### Transverse speed of sound, maximum zone-centre phonon frequency without LO shift and bulk modulus of crystals that contain silicon

The table below lists transverse speed of sound, maximum zone-centre phonon frequency without LO shift and bulk modulus for 17 crystals that contain silicon, all calculated with PET-OMat-S in UPET.

| crystal | structure | transverse speed of sound (km/s) | max. phonon at Γ, no LO shift (cm⁻¹) | bulk modulus (GPa) |
|---|---|---|---|---|
| HgRu2Si | P4/mmm | 2.38 | 315 | 170.18 |
| Ta3Co2NiSi3 | P3m1 | 2.55 | 349 | 174.72 |
| PtIrSi | half-Heusler | 2.37 | 350 | 224.02 |
| Hf4Si3Ge | P2/m | 2.00 | 354 | 118.10 |
| Ni2PtSi2Ge | Pm | 2.35 | 385 | 155.21 |
| VSiGe | F222 | 4.31 | 396 | 154.03 |
| HfTiSi3Ge | Cm | 3.46 | 412 | 121.60 |
| CoPdRuSi6 | Imm2 | 3.18 | 419 | 143.85 |
| Li2La2Si2Pb | Cmc2_1 | 2.44 | 430 | 53.69 |
| TiV3Co4Si4 | Pm | 4.06 | 453 | 195.33 |
| BeAl2SiAs4 | I-42m | 3.53 | 506 | 70.25 |
| Si3GeC2 | C222_1 | 5.43 | 710 | 145.30 |
| SiSnC2 | I-42d | 4.75 | 781 | 161.14 |
| Si7Ge4C3 | R3m | 3.70 | 785 | 95.47 |
| Si4SnC5 | I-4 | 6.06 | 802 | 186.39 |
| Hf2SiN4 | Imma | 3.18 | 850 | 206.88 |
| Si5SnN8 | Pm | 4.80 | 1065 | 175.54 |

The maximum zone-centre phonon frequency without LO shift runs from 315 cm⁻¹ for HgRu2Si up to 1065 cm⁻¹ for Si5SnN8. Roughly speaking, maximum zone-centre phonon frequency without LO shift follows transverse speed of sound: a higher transverse speed of sound mostly goes with a higher maximum zone-centre phonon frequency without LO shift. Not every pair follows it. For VSiGe the transverse speed of sound is 4.31 km/s and for Hf2SiN4 it is 3.18 km/s, but the maximum zone-centre phonon frequency without LO shift of VSiGe (396 cm⁻¹) is lower than that of Hf2SiN4 (850 cm⁻¹).